This page collects the calculated distance to the site's neighbours and change in volume per atom of 10 point defects in crystals that contain cobalt, obtained with SevenNet-0 in SevenNet 0.13.0.

| crystal | crystal structure | defect | mean distance to neighbours (Å) | change in volume (%) |
|---|---|---|---|---|
| CoCO3 | R-3c | 12.5% Cu | 2.123 | -0.54 |
| BeCo | CsCl type | As-doped, cell of 32 atoms | 2.362 | 1.21 |
| Co9S8 | Fm-3m | Ni-doped, cell of 34 atoms | 2.364 | 0.45 |
| Co2NiS4 | spinel | 12.5% As | 2.394 | 1.53 |
| CoSi2 | fluorite | Ni-doped, cell of 48 atoms | 2.508 | -0.55 |
| CoNiCu2 | I-4m2 | 20% Fe | 2.533 | 0.46 |
| CoNiRu2 | Pmmm | 6.25% Fe | 2.564 | -0.76 |
| CoNiTe2 | P-3m1 | 16.7% Sb | 2.635 | -0.67 |
| CoCu3 | Cmcm | 4.17% Au | 2.638 | 1.88 |
| Co3Ge2 | P-6m2 | Sn-doped, cell of 30 atoms | 2.678 | 2.79 |

Sn-doped Co3Ge2 has the largest change in volume per atom in the table, 2.79 %, and CoNiRu2 with 6.25% Fe the smallest change in volume per atom, -0.76 %. The change in volume per atom says little about the distance to the site's neighbours in this set of crystals.